**Crystals that contain oxygen: density of states near the Fermi level and net spin moment per atom**

The table covers 10 crystals that contain oxygen. Their density of states near the Fermi level and net spin moment per atom were not measured but calculated, using revTPSS as implemented in VASP. Before these calculations, all structures were relaxed with PBEsol.

```
crystal    structure  DOS within 0.2 eV of the Fermi level (states/eV per atom)  net moment per atom (μB)
ZnCu2PbO4      P-3m1                                                       0.58                     0.097
CaVPbO4         I4mm                                                       0.26                     0.136
Ba2CaOsO6      Fm-3m                                                       0.46                     0.197
VO2           rutile                                                       0.45                     0.333
VO2         P4_2/mnm                                                       0.45                     0.334
NbFePb2O6     P4/mmm                                                       0.30                     0.386
BaSrRu2O6       Imm2                                                       0.32                     0.388
Ba2NbFeO6     P4/mmm                                                       0.23                     0.427
Ba2TaFeO6     P4/mmm                                                       0.22                     0.428
MnSbO3           R3m                                                       0.14                     0.800
```

In most pairs of crystals, the one with the higher density of states near the Fermi level had the smaller net spin moment per atom. VO2 (P4_2/mnm) and CaVPbO4 did not fit this. The density of states near the Fermi level of VO2 (P4_2/mnm) was higher (0.45 states/eV per atom against 0.26 states/eV per atom), but its net spin moment per atom, 0.334 μB, was larger than the 0.136 μB of CaVPbO4. Of all entries, MnSbO3 had the largest net spin moment per atom, at 0.800 μB, and ZnCu2PbO4 the smallest, at 0.097 μB. The 3 crystals that contain lead had a mean net spin moment per atom of 0.206 μB, the others one of 0.415 μB.